# Computed values for crystals of space group Cm: Poisson's ratio, formation energy and longitudinal speed of sound

This table gives 7 crystals of space group Cm and their Poisson's ratio, formation energy and longitudinal speed of sound. All values come from PET-OMAD-S calculations run in UPET 0.3.1.

| crystal | Poisson's ratio | formation energy (eV/atom) | longitudinal speed of sound (km/s) |
|---|---|---|---|
| Hg2SeS | 0.39 | -0.1899 | 3.0 |
| SiPb2C | 0.38 | 0.6343 | 2.9 |
| Mg2Cd2SeS3 | 0.37 | -0.9820 | 4.5 |
| Na2ZnSnSe3S | 0.35 | -0.7207 | 3.4 |
| Zn3CdTeSe2S | 0.32 | -0.5793 | 4.1 |
| Mg6BiAs3 | 0.32 | -0.4930 | 4.1 |
| NaLiSi2Ge2N6 | 0.24 | -0.7783 | 8.3 |

Of the crystals in the table, SiPb2C has the highest formation energy, at 0.6343 eV/atom. Mg2Cd2SeS3 has the lowest, at -0.9820 eV/atom. Crystals with a higher formation energy mostly have a lower longitudinal speed of sound. The tendency does not hold for Mg6BiAs3 and Na2ZnSnSe3S. The formation energy of Mg6BiAs3 is higher: -0.4930 eV/atom against -0.7207 eV/atom. But its longitudinal speed of sound is higher: 4.1 km/s against 3.4 km/s.